Crystals of four elements: bulk modulus and elastic constant C44

I ran PET-OMat-S calculations in UPET for 15 crystals of four elements. The table gives the resulting bulk modulus and elastic constant C44 for each of them.

| crystal | structure | bulk modulus (GPa) | C44 (GPa) |
|---|---|---|---|
| Na2CaIN | P4/mmm | 32 | 28.13 |
| Zn2Cd2Te3Se | P3m1 | 39 | 14.32 |
| Al2Ga3In3Sb8 | P3m1 | 41 | 18.77 |
| Ga3In4AsP6 | R3m | 62 | 31.00 |
| Mn2NiAuSb2 | R3m | 89 | 29.17 |
| Sr2CrCuO4 | P4/mmm | 105 | 45.58 |
| PdPtSiGe | P4mm | 145 | 54.59 |
| Co2Pt2SiGe | P3m1 | 157 | 62.00 |
| Hf4Cr2CN | P-3m1 | 160 | 59.75 |
| TaV2SiC2 | P3m1 | 219 | 170.81 |
| ZrCr3CN3 | P3m1 | 244 | 155.19 |
| ZrHf2Ti2N5 | R3m | 252 | 166.67 |
| TiNb2CN2 | P-3m1 | 267 | 157.38 |
| Ti3Ta3C4N2 | P4mm | 284 | 135.14 |
| Hf2W2CN3 | P-6m2 | 288 | 156.81 |

The highest elastic constant C44 in the table belongs to TaV2SiC2 (170.81 GPa), the lowest to Zn2Cd2Te3Se (14.32 GPa). As a rule, where the bulk modulus is higher, the elastic constant C44 is higher too. Among the exceptions I count Ti3Ta3C4N2 and TaV2SiC2. Here the crystal with the higher bulk modulus, Ti3Ta3C4N2 (284 GPa against 219 GPa), has the lower elastic constant C44 (135.14 GPa against 170.81 GPa). A mean elastic constant C44 of 139.18 GPa holds for the 6 crystals that contain carbon, and one of 50.03 GPa for all others.